**Defect formation energy, maximum shift of a host atom and outward shift of the neighbours of nitrogen vacancies**

The table lists the defect formation energy, maximum shift of a host atom and outward shift of the neighbours of 10 nitrogen vacancies, calculated with PBEsol in Quantum ESPRESSO.

```
crystal   crystal structure                                      defect  defect formation energy (eV)  max. shift of a host atom (Å)  mean outward shift of neighbours (Å)
GaInAsN                P3m1                 N vacancy, cell of 35 atoms                          1.20                           0.57                                  -0.6
Sn3N4                P6_3/m   N vacancy (site 1 of 2), cell of 27 atoms                          1.51                           0.23                                  -0.1
WMo3N4                P-6m2  N vacancy (next to 6 Mo), cell of 31 atoms                          1.77                           0.06                                   0.0
Ge3N4                P6_3/m   N vacancy (site 1 of 2), cell of 27 atoms                          2.59                           0.11                                  -0.1
Si3Ge3N8                P-6  N vacancy (next to 3 Ge), cell of 27 atoms                          3.14                           0.11                                  -0.1
TiMoN2                 P3m1   N vacancy (site 4 of 4), cell of 31 atoms                          3.32                           0.07                                   0.1
Sc5AlN6                P2/m   N vacancy (site 3 of 4), cell of 23 atoms                          3.51                           0.11                                   0.1
Li4NF                I4_1/a                 N vacancy, cell of 23 atoms                          3.78                           0.34                                   0.2
Zr3Si3N8                 R3  N vacancy (next to 3 Si), cell of 27 atoms                          4.64                           0.18                                   0.0
Mg3NF3                Pm-3m                 N vacancy, cell of 27 atoms                          5.99                           0.05                                   0.0
```

Defect formation energy and outward shift of the neighbours are positively correlated in this set: crystals whose defect formation energy is higher mostly have a larger outward shift of the neighbours. The N vacancy in Zr3Si3N8 and the N vacancy in TiMoN2 run counter to this tendency. With 4.64 eV, the N vacancy in Zr3Si3N8 has a higher defect formation energy than the N vacancy in TiMoN2 with 3.32 eV, but a smaller outward shift of the neighbours: 0.0 Å compared with 0.1 Å.

Defect energies are for neutral defects, with atoms exchanged with the pure elements.